## Crystals of space group Cmcm compared by transverse speed of sound and Fermi velocity

With PBEsol in VASP 6.6.1, we calculate the transverse speed of sound and Fermi velocity of 7 crystals of space group Cmcm and list them below.

| crystal | transverse speed of sound (km/s) | mean Fermi velocity (×10⁵ m/s) |
|---|---|---|
| YSi | 3.843 | 4.295 |
| CaSi | 4.086 | 3.732 |
| HfAl | 2.893 | 4.726 |
| LaPt | 1.464 | 5.537 |
| CoRh | 3.059 | 2.072 |
| AlSb | 2.363 | 8.488 |
| SrPb | 1.617 | 4.469 |

Crystals with a higher transverse speed of sound mostly have a lower Fermi velocity. YSi and CoRh break the tendency. The transverse speed of sound is higher for YSi (3.843 km/s, against 3.059 km/s), while the Fermi velocity is higher for YSi (4.295 ×10⁵ m/s, against 2.072 ×10⁵ m/s). CaSi has the highest transverse speed of sound in the table, 4.086 km/s, and LaPt has the lowest transverse speed of sound, 1.464 km/s.